Data set on point defects in crystals that contain oxygen, with change in volume per atom and distance to the site's neighbours

The values below were calculated, not measured. They cover change in volume per atom and distance to the site's neighbours for 14 point defects in crystals that contain oxygen and were obtained with PET-OMat-S in UPET.

```
crystal,crystal structure,defect,change in volume (%),mean distance to neighbours (Å)
TiSiO4,F-43m,"Bi-doped, cell of 24 atoms",-5.66,2.140
ZrTiO4,Pmn2_1,"Al-doped, cell of 24 atoms",-1.53,1.882
Hf3N2O3,Cmcm,"Ti-doped, cell of 32 atoms",-1.37,2.048
BaCu3O4,Cmmm,8.33% Li,-0.70,2.004
MgZn5O6,C222,"Cu-doped, cell of 24 atoms",-0.39,2.005
CaNi4O8,R-3m,"Cu-doped, cell of 26 atoms",-0.03,1.997
BiVO4,I4_1/a,"Ti-doped, cell of 24 atoms",0.10,1.850
ZnO,rock salt,"Cr-doped, cell of 32 atoms",0.22,2.090
CeO2,fluorite,"Gd-doped, cell of 24 atoms",0.31,2.399
Zr3HfO8,P-4m2,"Y-doped, cell of 48 atoms",1.22,2.238
SrTiO3,cubic perovskite,7.14% Gd,2.47,2.205
LiInO2,I4_1/amd,"25% Ni, +1.2% biaxial strain in the (001) plane",2.99,2.376
MgCO3,R-3c,"Cd-doped, cell of 40 atoms",3.21,2.297
Ge2N2O,Cmc2_1,12.5% P,3.33,2.268
```

Of the crystals listed, Ge2N2O with 12.5% P had the largest change in volume per atom, 3.33 %, and Bi-doped TiSiO4 the smallest change in volume per atom, -5.66 %. A tendency showed between change in volume per atom and distance to the site's neighbours: the two mostly rose together. The comparison of Ti-doped BiVO4 with Bi-doped TiSiO4 ran the other way. With 0.10 % against -5.66 %, Ti-doped BiVO4 had the larger change in volume per atom, yet its distance to the site's neighbours of 1.850 Å was smaller than the 2.140 Å of Bi-doped TiSiO4. Of the crystals listed, 3 contain titanium. Their mean change in volume per atom was -1.57 %, that of the others 0.81 %.